For 9 crystals of space group Pm that contain sulfur, the table gives the volume per atom and formation energy as calculated with r2SCAN+D3(BJ) in VASP.

| crystal | volume per atom (Å³) | formation energy (eV/atom) |
|---|---|---|
| TaNbMo2S8 | 18.48 | -1.1536 |
| TaAlSe2S2 | 21.35 | -1.0032 |
| TaGaSe2S2 | 22.70 | -0.8132 |
| Ti4Te3SeS4 | 23.37 | -1.1265 |
| TaInSe2S2 | 24.20 | -0.8166 |
| Zr2TeSeS2 | 25.85 | -1.5761 |
| InBiTeS2 | 27.25 | -0.4822 |
| Hf2Sn2Te4SeS3 | 28.30 | -0.8053 |
| Sn4Te5S3 | 28.94 | -0.2541 |

With 28.94 Å³, Sn4Te5S3 has the largest volume per atom of all, while the volume per atom of TaNbMo2S8, 18.48 Å³, is the smallest in the table. On the whole, a larger volume per atom goes with a higher formation energy. The tendency does not hold for Zr2TeSeS2 and TaAlSe2S2. Although Zr2TeSeS2 has a larger volume per atom (25.85 Å³, compared with 21.35 Å³), its formation energy is lower: -1.5761 eV/atom against -1.0032 eV/atom. Along TaAlSe2S2 21.35 Å³, TaGaSe2S2 22.70 Å³, TaInSe2S2 24.20 Å³, where a single element moves down its group, the volume per atom grows at every step. Averaged over the 5 crystals that contain tellurium, the volume per atom is 26.74 Å³. Over the remaining crystals it is 21.68 Å³.